Using PySCF at the RPBE level, the band gaps were computed for 7 crystals of three elements, and the table below reports them. A prior relaxation with PBE provided the crystal structures on which these calculations are based. Unlike the other columns, the mean atomic mass comes from the formula of each crystal rather than from the calculations.

```json
[
  {"crystal": "Zn5Hg3S8", "structure": "P3m1", "band gap (eV)": 0.6, "mean atomic mass (u)": 74.07},
  {"crystal": "HfSiO4", "structure": "P-4m2", "band gap (eV)": 2.1, "mean atomic mass (u)": 45.10},
  {"crystal": "BaTiO3", "structure": "cubic perovskite", "band gap (eV)": 1.7, "mean atomic mass (u)": 46.64},
  {"crystal": "Ni2SiGe", "structure": "Pmm2", "band gap (eV)": 0.0, "mean atomic mass (u)": 54.53},
  {"crystal": "TaVTe8", "structure": "P422", "band gap (eV)": 0.0, "mean atomic mass (u)": 125.27},
  {"crystal": "Zn5Hg3Te8", "structure": "P3m1", "band gap (eV)": 0.3, "mean atomic mass (u)": 121.84},
  {"crystal": "Ag2GeS3", "structure": "Cmc2_1", "band gap (eV)": 0.4, "mean atomic mass (u)": 64.09}
]
```

Across the table, crystals with a higher mean atomic mass mostly have a smaller band gap, although the link is not strict. The tendency does not hold for Zn5Hg3S8 and Ni2SiGe. Here the crystal with the higher mean atomic mass is Zn5Hg3S8 (74.07 u against 54.53 u), but the band gap of Zn5Hg3S8 (0.6 eV) is larger than that of Ni2SiGe (0.0 eV).